## Density of states near the Fermi level and change in volume per atom for point defects in crystals that contain scandium

We calculated density of states near the Fermi level and change in volume per atom for 11 point defects in crystals that contain scandium. The method was PBEsol. The program was VASP. The results are listed below.

| crystal | crystal structure | defect | DOS within 0.4 eV of the Fermi level (states/eV per atom) | change in volume (%) |
|---|---|---|---|---|
| ScRu | CsCl type | Mn-doped, cell of 32 atoms | 0.9 | -1.378 |
| ScSn3 | P6_3/mmc | 25% Lu | 0.5 | 0.864 |
| Sc2Al | P6_3/mmc | 8.33% In | 1.1 | 0.655 |
| Sc3TiN4 | Pm-3m | 16.7% Cd | 0.2 | 3.727 |
| ScN | rock salt | In-doped, cell of 32 atoms | 0.0 | 0.841 |
| ScNi5 | P6/mmm | 10% Mn | 1.1 | 1.690 |
| Mg2Sc | P6_3/mmc | 25% Al | 1.0 | -5.093 |
| ScFe2 | P6_3/mmc | 12.5% Cu | 1.0 | 1.153 |
| ScVSi2S2 | P4mm | Al-doped, cell of 24 atoms | 0.5 | 1.096 |
| MgSc2Ga2 | P4/mbm | 12.5% Cd | 0.7 | 1.948 |
| ScGaSb2 | R-3m | 25% Zn | 0.7 | -1.009 |

Knowing the density of states near the Fermi level of a crystal here says little about its change in volume per atom.